# Crystals that contain magnesium: band gap and effective hole mass

For 20 crystals that contain magnesium, the band gap and effective hole mass were calculated with WC, using GPAW 26.7.0, and the results are collected in the following table.

```
crystal,structure,band gap (eV),hole mass (mₑ)
Mg4PI5,P-62m,1.29,0.88
Mg2HgTe2Se,I-4m2,0.78,0.23
Ca2MgSe3,P-3m1,2.07,0.40
MgBeC,half-Heusler,0.88,0.41
MgCd2S3,P3m1,1.47,0.39
BaMg2P2,P-3m1,1.05,0.32
MgCd2Se3,P3m1,0.92,0.24
Mg3P2,P-3m1,1.15,0.30
Mg2C,antifluorite,0.71,0.34
MgZnCdTe3,P3m1,0.95,0.23
MgPbTeSe,P3m1,0.91,0.44
Mg4PCl5,P-62m,2.71,3.12
MgHgTeSe,P3m1,0.33,0.12
MgCl2,rutile,4.57,1.46
MgAl2S4,spinel,2.43,0.81
MgZnCdSe3,P3m1,0.95,0.28
Mg3AsP,Pmm2,1.17,0.55
MgZnCdS3,P3m1,1.60,0.46
MgCd2Te3,P3m1,1.04,0.22
Ca2MgTe3,P-3m1,1.52,0.33
```

As the band gap increases, the effective hole mass mostly increases too. Not every pair follows this pattern. For MgCd2Te3 the band gap is 1.04 eV and for Mg2C it is 0.71 eV, so MgCd2Te3 has the larger band gap, yet the effective hole mass of MgCd2Te3, 0.22 mₑ, is smaller than the 0.34 mₑ of Mg2C. The effective hole mass decreases at every step of the series MgZnCdS3 0.46 mₑ, MgZnCdSe3 0.28 mₑ, MgZnCdTe3 0.23 mₑ, in which one element is replaced by the next one down its group. The effective hole mass ranges from 0.12 mₑ for MgHgTeSe to 3.12 mₑ for Mg4PCl5.